**Change in volume per atom, density of states near the Fermi level and distance to the site's neighbours of point defects in crystals that contain niobium**

I calculated the change in volume per atom, density of states near the Fermi level and distance to the site's neighbours of 15 point defects in crystals that contain niobium with PBE, using Quantum ESPRESSO, and the table lists the results.

| crystal | crystal structure | defect | change in volume (%) | DOS within 0.4 eV of the Fermi level (states/eV per atom) | mean distance to neighbours (Å) |
|---|---|---|---|---|---|
| Ba2TiNbO6 | P4/mmm | 25% La | −0.93 | 0.3 | 2.84 |
| Ti2Ta2NbC5 | C2/m | 20% B | 1.82 | 0.3 | 2.25 |
| Ta3NbN4 | Pm | 16.7% Zr | 2.14 | 0.3 | 2.18 |
| TaNbC2 | P-6m2 | B-doped, cell of 32 atoms | 0.63 | 0.2 | 2.34 |
| HfNbN2 | P-6m2 | 25% Ta | −0.03 | 0.4 | 2.21 |
| TaNbN2 | P-6m2 | C-doped, cell of 36 atoms | 0.18 | 0.2 | 2.20 |
| Nb3B2 | P4/mbm | W-doped, cell of 30 atoms | −0.59 | 0.3 | 2.45 |
| Ti2NbN3 | P-3m1 | O-doped, cell of 24 atoms | 0.41 | 0.4 | 2.23 |
| Nb2WMo | P2/m | 12.5% Sc | 0.75 | 0.8 | 2.84 |
| Ta5NbC6 | Pmmm | 20% Mo | −1.13 | 0.4 | 2.23 |
| Nb3Ga | Pm-3n | 12.5% Al | −0.12 | 1.3 | 2.89 |
| NbN | NiAs type | 12.5% Ti | −1.31 | 0.3 | 2.19 |
| Nb3S2O2 | Pm | 25% P | 0.84 | 0.5 | 2.46 |
| Nb2AlC | R-3m | N-doped, cell of 28 atoms | −0.28 | 0.6 | 2.17 |
| Nb3AlC2 | P6_3/mmc | 25% Ga | −0.09 | 0.3 | 2.99 |

In this table the change in volume per atom and the density of states near the Fermi level show no clear relation.